This table holds calculated band gap and surface energy for 21 films that contain tellurium. I ran the calculations in VASP 6.6.1 at the PBEsol level.

```
crystal               crystal structure    film  band gap (eV)  surface energy (J/m²)
Pb5Te3Se2(010)                     C2/m   6.3 Å           0.99                  0.186
CdPbTeS(11-20)                      R3m   4.2 Å           1.58                  0.191
MgHg2Te3(100)                     I-4m2   4.6 Å           1.48                  0.199
HgPbTeS(11-20)                      R3m   9.6 Å           1.12                  0.210
Zn3Hg2Te5(100)                    I-4m2   4.4 Å           1.48                  0.218
GeSnTe2(110)                     P4/mmm  15.3 Å           0.00                  0.236
Cd3Hg3TeSe2S3(10-10)               P31m   6.4 Å           1.48                  0.250
MgHgTe2(11-20)                      R3m   9.2 Å           1.30                  0.261
NaLiGa2Te4(100)                     I-4  13.5 Å           1.51                  0.326
GeTe(001)                     rock salt  10.7 Å           0.50                  0.380
Bi2TeSe(11-20)                     R-3m   7.0 Å           0.00                  0.383
AgInTe2(11-20)                     R-3m   8.4 Å           0.00                  0.431
ZnNiAs2Te2(100)                  Pmn2_1   6.5 Å           0.00                  0.432
CuBiTeO(100)                     P4/nmm  10.0 Å           0.00                  0.451
Bi4Te3(11-20)                      R-3m   6.7 Å           0.00                  0.461
NiTe2(10-11)                  CdI2 type  11.1 Å           0.00                  0.480
Ta2NbTe6(010)                      C2/m   3.6 Å           0.00                  0.629
Cr2Te3(11-20)                       R-3  10.2 Å           0.00                  0.690
LaTe(110)                     rock salt   6.8 Å           0.00                  0.793
PtTeSe(11-20)                      P3m1   5.9 Å           0.00                  0.862
Nb3Te4(0001)                     P6_3/m   5.4 Å           0.00                  0.882
```

As a rule, the surface energy falls as the band gap rises in this table, though not in every case. I note NaLiGa2Te4(100) and Pb5Te3Se2(010) as one departure from the rule. The band gap of NaLiGa2Te4(100) (1.51 eV) is larger than that of Pb5Te3Se2(010) (0.99 eV), and still its surface energy, 0.326 J/m², is higher than 0.186 J/m². I find another exception in GeTe(001) versus GeSnTe2(110). The band gap is larger for GeTe(001), 0.50 eV against 0.00 eV, but the surface energy of GeTe(001) (0.380 J/m²) is higher than that of GeSnTe2(110) (0.236 J/m²). The surface energy ranges from 0.186 J/m² for Pb5Te3Se2(010) to 0.882 J/m² for Nb3Te4(0001). I split the table into the 3 crystals that contain lead and the others. The mean surface energy is 0.196 J/m² for the first group and 0.465 J/m² for the second.